The table lists mean nearest-neighbour distance and formation energy for 14 crystals with the Heusler structure. All values were calculated with SevenNet-l3i5 in SevenNet 0.13.0.

```
crystal  mean nearest-neighbour distance (Å)  formation energy (eV/atom)
CuPd2Sn                                2.742                      -0.401
TbInAu2                                3.040                      -0.722
MgIr2Sn                                2.758                      -0.316
LiGa2Pd                                2.683                      -0.531
NbAlRu2                                2.688                      -0.651
FeRu2Bi                                2.749                       0.337
FeRu2Si                                2.561                      -0.386
Zr2TiSi                                2.883                      -0.295
Ni2RuSn                                2.619                      -0.010
NbAgRu2                                2.751                       0.101
ScTaRu2                                2.759                      -0.625
VNi2Sn                                 2.618                      -0.136
AlCuPd2                                2.631                      -0.626
Co2WSi                                 2.511                      -0.167
```

Compare the two ends. FeRu2Bi shows the highest formation energy, 0.337 eV/atom. TbInAu2 shows the lowest formation energy, -0.722 eV/atom. Knowing the formation energy of a crystal here does not help predict its mean nearest-neighbour distance.